**Longitudinal speed of sound and density computed for a set of crystals that contain nickel**

We calculated longitudinal speed of sound and density for 8 crystals that contain nickel. All values come from MACE-MPA-0 calculations carried out in MACE.

| crystal | structure | longitudinal speed of sound (km/s) | density (g/cm³) |
|---|---|---|---|
| Co5NiPd | Cm | 5.874 | 9.328 |
| In3CoNi2 | Cmmm | 4.235 | 8.201 |
| Al7Ni3WMo | P312 | 5.727 | 6.361 |
| ZnNiS4 | P2_1/c | 5.515 | 4.252 |
| Fe2CoNi | Pmm2 | 5.379 | 8.248 |
| HfZn5Ni | P4/mmm | 4.340 | 8.351 |
| NiPd2RuSi8 | Cm | 5.234 | 5.418 |
| Fe3Ni4Pt | P4/mmm | 5.562 | 10.357 |

Among these crystals, Co5NiPd has the highest longitudinal speed of sound, 5.874 km/s, and In3CoNi2 has the lowest, 4.235 km/s. Within this set, there is no evident tendency linking longitudinal speed of sound with density. ZnNiS4 and Fe3Ni4Pt have nearly the same longitudinal speed of sound (5.515 km/s and 5.562 km/s), yet their densities differ clearly: 4.252 g/cm³ and 10.357 g/cm³.